The ionisation energy, electron affinity and mean nearest-neighbour distance of 14 films that contain tellurium were computed with r2SCAN in VASP. The table collects the results.

| crystal | crystal structure | film | ionisation energy (eV) | electron affinity (eV) | mean nearest-neighbour distance (Å) |
|---|---|---|---|---|---|
| Cd5TeSe2S2(100) | I-4m2 | 6.5 Å | 5.523 | 3.96 | 2.58 |
| Mg3Zn2CdTe6(10-10) | P31m | 6.7 Å | 5.918 | 3.15 | 2.66 |
| Cd2TeSe(11-20) | P3m1 | 6.7 Å | 5.853 | 3.76 | 2.66 |
| ZnHg2Te3(010) | Imm2 | 6.9 Å | 5.206 | 3.91 | 2.70 |
| Mg4HgTe5(100) | I-4 | 5.1 Å | 5.848 | 3.56 | 2.70 |
| Hg3TeSe2(110) | – | 7 Å, Se at the surface | 5.600 | 4.94 | 2.71 |
| Cd2HgTe2Se(11-20) | P3m1 | 6.8 Å | 5.496 | 4.13 | 2.71 |
| Mg3ZnCd2Te6(010) | Cm | 13.6 Å | 5.772 | 3.51 | 2.72 |
| MgCdTe2(11-20) | R3m | 4.6 Å | 5.936 | 3.08 | 2.74 |
| SnPbTeS(100) | Pmmn | 8.7 Å | 4.291 | 3.62 | 2.74 |
| Ge3Sn2Te4Se(11-20) | R3m | 4.3 Å | 4.948 | 3.92 | 2.75 |
| CdHg2Te3(11-20) | P3m1 | 9.2 Å | 5.268 | 4.10 | 2.78 |
| SnPbTeSe(100) | P4/nmm | 4.4 Å | 4.786 | 3.46 | 2.89 |
| SnTe(001) | rock salt | 6.3 Å | 4.079 | 3.24 | 2.90 |

The mean nearest-neighbour distance shows no clear trend with the electron affinity. Crystals that contain mercury (5 of them) have a mean electron affinity of 4.13 eV, compared with 3.52 eV for the others. Of all entries, Hg3TeSe2(110) has the largest electron affinity (4.94 eV). MgCdTe2(11-20) has the smallest (3.08 eV).